# Calculated volumes per atom for crystals that contain aluminium

This table holds calculated volumes per atom for 7 crystals that contain aluminium. The calculations used SevenNet-0 and were run in SevenNet. I did not calculate the mean atomic mass. It comes directly from the chemical formula.

```
crystal      structure  volume per atom (Å³)  mean atomic mass (u)
Al3In2As5          R3m                  25.9                 68.52
Al2Ga4As3P3      P-4m2                  22.2                 54.21
AlGa2SbP2         P3m1                  23.2                 58.36
Sc5AlIn2N8          P2                  11.5                 37.09
AlBN2              R3m                   8.2                 16.45
MgAl              P2/m                  19.7                 25.64
AlIn2Sb3         I-4m2                  34.4                103.65
```

At the top of the volume per atom range is AlIn2Sb3 with 34.4 Å³, and at the bottom is AlBN2 with 8.2 Å³. The volume per atom and the mean atomic mass tend to move together in this set: crystals with a larger volume per atom usually have a higher mean atomic mass. The tendency does not hold for MgAl and Sc5AlIn2N8. With 19.7 Å³ against 11.5 Å³, MgAl has the larger volume per atom, but its mean atomic mass, 25.64 u, is lower than that of Sc5AlIn2N8, 37.09 u.

These results say nothing about whether every crystal here can be made. Some are known only from calculations.